Crystals that contain sulfur and their mean nearest-neighbour distance, elastic constant C11 and minimum direct gap

Calculated values of mean nearest-neighbour distance, elastic constant C11 and minimum direct gap are reported here for 7 crystals that contain sulfur. They were obtained with CP2K at the optB88-vdW level.

```
crystal           mean nearest-neighbour distance (Å)  C11 (GPa)  minimum direct gap (eV)
GeSb2Te2S2 (R3m)                                 2.86       78.4                    0.614
Sn3Se5S (P3m1)                                   2.76       96.5                    0.491
HfSnS4 (P-3m1)                                   2.59      136.3                    1.652
WTeS (P6_3mc)                                    2.55      177.1                    1.409
MoTeS (P6_3mc)                                   2.55      161.6                    1.280
HfS2 (P6_3mc)                                    2.55      145.4                    1.945
PtSnS4 (P-3m1)                                   2.52      155.7                    1.285
```

The elastic constant C11 ranges from 78.4 GPa for GeSb2Te2S2 to 177.1 GPa for WTeS. On the whole, the mean nearest-neighbour distance tends to be smaller where the elastic constant C11 is higher. A comparison of WTeS and PtSnS4 runs against this tendency. WTeS has the higher elastic constant C11 of the two (177.1 GPa against 155.7 GPa), while its mean nearest-neighbour distance (2.55 Å) is larger than that of PtSnS4 (2.52 Å).